**Minimum direct gaps of crystals of space group R-3m**

The table lists the minimum direct gaps of 9 crystals of space group R-3m, calculated with RPBE in Quantum ESPRESSO. All structures had been relaxed with PBE first. No calculation is needed for the mean atomic mass: the formula gives it.

```
crystal    mean atomic mass (u)  minimum direct gap (eV)
ScAlN2                    24.99                      2.6
BaMgC2O6                  28.17                      4.3
ScInN2                    46.95                      2.4
HfSiO4                    45.10                      3.9
ZrSiO4                    30.55                      4.0
K4ZnP2                    40.53                      1.2
ScGaN2                    35.67                      2.7
SnPbTe2                  145.28                      0.5
Pb8TeSeS6                128.53                      0.6
```

In most pairs of crystals, the one with the higher mean atomic mass has the smaller minimum direct gap. Compare HfSiO4 and ScAlN2: the mean atomic mass is 45.10 u against 24.99 u, so higher for HfSiO4, but the minimum direct gap of HfSiO4, 3.9 eV, is larger than the 2.6 eV of ScAlN2.